Films with (010) faces: ionisation energy, electron affinity and band gap

In VASP 6.6.1, with LAK, the ionisation energy, electron affinity and band gap were calculated for 11 films with (010) faces, and the table reports the results. All calculations start from structures previously relaxed with PBEsol.

| crystal | crystal structure | film | ionisation energy (eV) | electron affinity (eV) | band gap (eV) |
|---|---|---|---|---|---|
| SnSiO4(010) | Cmmm | 6.4 Å | 7.91 | 5.583 | 2.3 |
| Al2SiGeO7(010) | Cm | 11.8 Å | 7.53 | 3.856 | 3.7 |
| ZnGeN2(010) | Pna2_1 | 16.0 Å | 6.24 | 4.011 | 2.2 |
| ZrHfO4(010) | P2_1/m | 7.1 Å | 6.17 | 2.084 | 4.1 |
| AgPS3(010) | C2/m | 6.7 Å | 5.97 | 3.725 | 2.2 |
| AlIn2P3(010) | Imm2 | 18.2 Å | 5.70 | 3.863 | 1.8 |
| MgZn2CdTe4(010) | Cm | 8.8 Å | 5.58 | 3.132 | 2.5 |
| Ir2Se3(010) | Pbcn | 12.6 Å | 5.26 | 5.031 | 0.2 |
| Al2GaInSb4(010) | Cm | 4.4 Å | 5.07 | 3.592 | 1.5 |
| Si5Sn(010) | Imm2 | 17.8 Å, H-capped | 4.50 | 3.465 | 1.0 |
| ScAlN2(010) | C2/m | 4.5 Å | 3.93 | 3.242 | 0.7 |

The band gap ranges from 0.2 eV for Ir2Se3(010) to 4.1 eV for ZrHfO4(010). Where the band gap is larger, the ionisation energy is usually higher too. An exception is ZrHfO4(010) against SnSiO4(010): ZrHfO4(010) has the larger band gap of the two (4.1 eV against 2.3 eV), yet its ionisation energy of 6.17 eV is lower than that of SnSiO4(010) (7.91 eV). Likewise, MgZn2CdTe4(010) has a larger band gap than ZnGeN2(010) (2.5 eV and 2.2 eV, respectively), but the ionisation energy of MgZn2CdTe4(010) is lower, at 5.58 eV against 6.24 eV.